For each of 6 crystals of space group P4/mmm that contain selenium, the lattice parameter c and density were calculated with AM05 using Quantum ESPRESSO 7.5 and are given in the table below.

| crystal | c (Å) | density (g/cm³) |
|---|---|---|
| Pb2TeSe | 6.31 | 8.222 |
| HgPbSeS | 5.92 | 8.803 |
| Hg2TeSe | 5.87 | 9.975 |
| CdPbSeS | 5.86 | 7.371 |
| ZnPbSeS | 5.76 | 7.087 |
| LiInSe | 5.43 | 4.464 |

The density is highest for Hg2TeSe, at 9.975 g/cm³, and lowest for LiInSe, at 4.464 g/cm³. As a rule, the lattice parameter c is larger for the crystals whose density is higher. One exception is Hg2TeSe against Pb2TeSe: Hg2TeSe has the higher density (9.975 g/cm³ against 8.222 g/cm³), yet its lattice parameter c is smaller (5.87 Å against 6.31 Å). Series with one element exchanged down a group: ZnPbSeS 7.087 g/cm³, CdPbSeS 7.371 g/cm³, HgPbSeS 8.803 g/cm³. The density rises at each step.